# Table of maximum zone-centre phonon frequency without LO shift, bulk modulus, minimum optical phonon frequency and mean nearest-neighbour distance for crystals of space group R-3

For 12 crystals of space group R-3 we give the maximum zone-centre phonon frequency without LO shift, bulk modulus, minimum optical phonon frequency and mean nearest-neighbour distance. All values were computed with r2SCAN using the unnamed code.

| crystal | max. phonon at Γ, no LO shift (cm⁻¹) | bulk modulus (GPa) | min. optical phonon at Γ (cm⁻¹) | mean nearest-neighbour distance (Å) |
|---|---|---|---|---|
| AlCuC2O6 | 1433 | 110.5 | 98.8 | 1.445 |
| Al6Ag | 304 | 93.8 | 106.6 | 2.816 |
| Al3InO6 | 731 | 194.4 | 131.9 | 1.888 |
| MnNiF6 | 601 | 40.2 | 142.7 | 1.836 |
| PdSnH6 | 1662 | 14.1 | 147.2 | 1.710 |
| ZnSiO3 | 794 | 215.0 | 147.5 | 1.811 |
| Al6Ru | 403 | 129.2 | 148.4 | 2.694 |
| NaNbO3 | 795 | 87.1 | 165.6 | 1.983 |
| Al3GaO6 | 742 | 206.0 | 178.6 | 1.858 |
| ScAl3O6 | 732 | 197.3 | 182.5 | 1.879 |
| MgTiO3 | 717 | 178.9 | 226.8 | 1.900 |
| MgSiO3 | 797 | 212.2 | 289.4 | 1.810 |

On the whole, the maximum zone-centre phonon frequency without LO shift is lower where the mean nearest-neighbour distance is larger. NaNbO3 and MnNiF6 go against this: NaNbO3 has the larger mean nearest-neighbour distance (1.983 Å against 1.836 Å), yet its maximum zone-centre phonon frequency without LO shift is higher (795 cm⁻¹ against 601 cm⁻¹). Of all the entries, Al6Ag has the largest mean nearest-neighbour distance, at 2.816 Å. The smallest is that of AlCuC2O6, at 1.445 Å.